The table below lists the density of states near the Fermi level and change in volume per atom of 7 point defects in crystals that contain nickel, calculated with PBE in VASP.

```
crystal      crystal structure                                           defect  DOS within 0.4 eV of the Fermi level (states/eV per atom)  change in volume (%)
TiNiSi                  P4/nmm                                          12.5% V                                                      0.675                  -1.0
Co2NiIr                   P3m1                                         11.1% Li                                                      1.199                   0.0
FeCo2Ni                 P4/mmm                                         12.5% Zn                                                      0.940                   0.7
NiMoSi            half-Heusler                       As-doped, cell of 24 atoms                                                      0.989                   0.8
AlNi                      Cmmm  12.5% Pd, −2% biaxial strain in the (110) plane                                                      0.411                   1.7
LaNiBN                  P4/nmm                                            25% F                                                      0.475                   2.5
Ni7PdSi4Ge4                 Pm                                           25% In                                                      0.312                   3.0
```

There is a broad tendency for a higher density of states near the Fermi level to go with a smaller change in volume per atom. As-doped NiMoSi and TiNiSi with 12.5% V go against this tendency. As-doped NiMoSi has the higher density of states near the Fermi level (0.989 states/eV per atom against 0.675 states/eV per atom), yet its change in volume per atom is larger (0.8 % against -1.0 %). The change in volume per atom ranges from -1.0 % for TiNiSi with 12.5% V to 3.0 % for Ni7PdSi4Ge4 with 25% In.